# Table of effective electron mass, effective hole mass and ionisation energy for single layers

Here are 9 single layers with their effective electron mass, effective hole mass and ionisation energy. The values were calculated with LDA, using GPAW. The crystal structures themselves had been relaxed beforehand with a different method, PBEsol.

```
crystal	electron mass (mₑ)	hole mass (mₑ)	ionisation energy (eV)
As4SeS5	0.75	0.56	5.599
GeSnSb4Se8	0.12	0.84	5.157
Pb3SO6	0.61	1.21	6.085
MoTe2	0.58	0.67	5.068
As2Se2S	0.77	0.41	5.304
Sn3SO6	0.58	1.05	5.824
GeSnSb4Te8	0.10	0.35	4.688
As2S3	0.87	0.67	5.724
PbSe	0.11	0.11	4.602
```

Pb3SO6 has the largest effective hole mass in the table, at 1.21 mₑ. The smallest effective hole mass belongs to PbSe, at 0.11 mₑ. On the whole, the ionisation energy goes up with the effective hole mass: where the effective hole mass is larger, the ionisation energy is mostly higher too. The tendency does not hold for GeSnSb4Se8 and As4SeS5. Although GeSnSb4Se8 has a larger effective hole mass (0.84 mₑ against 0.56 mₑ), its ionisation energy (5.157 eV) is lower than that of As4SeS5 (5.599 eV). If you separate out the 4 crystals that contain selenium, their mean effective hole mass is 0.48 mₑ, compared with 0.79 mₑ for the rest.